### Band gap and ionisation energy of films that contain nitrogen

This table reports calculated band gap and ionisation energy for 7 films that contain nitrogen. The calculations were made with LDA in SIESTA 5.4.2. I took the structures from an earlier relaxation with PBEsol.

```
crystal           crystal structure    film  band gap (eV)  ionisation energy (eV)
YScN2(010)                     C2/m   5.0 Å          0.168                     3.0
GaAlN2(110)                  P4/mmm  10.3 Å          0.519                     4.7
AlN(110)                  rock salt   5.7 Å          0.869                     4.9
InAlN2(100)                  Pna2_1   8.6 Å          1.114                     5.6
ZnSiN2(11-20)                   R3m   9.2 Å          1.319                     5.6
ScGa2InN4(11-20)               P3m1   6.7 Å          1.565                     5.2
Al2InAsN2(11-20)               P3m1   3.5 Å          1.826                     5.7
```

Where one crystal has a higher ionisation energy than another, its band gap is in most cases larger too. The tendency does not hold for InAlN2(100) and ScGa2InN4(11-20). The ionisation energy is 5.6 eV for InAlN2(100) and 5.2 eV for ScGa2InN4(11-20), so it is higher for InAlN2(100), whereas the band gap of InAlN2(100) (1.114 eV) is smaller than that of ScGa2InN4(11-20) (1.565 eV). Averaged over the 3 crystals that contain indium, the band gap is 1.502 eV. For the rest of the table, the mean is 0.719 eV. With an ionisation energy of 5.6 eV, InAlN2(100) is close to Al2InAsN2(11-20) at 5.7 eV. Their band gaps, 1.114 eV and 1.826 eV, are clearly different. Al2InAsN2(11-20) has the largest band gap in the table, at 1.826 eV, while YScN2(010) has the smallest, at 0.168 eV.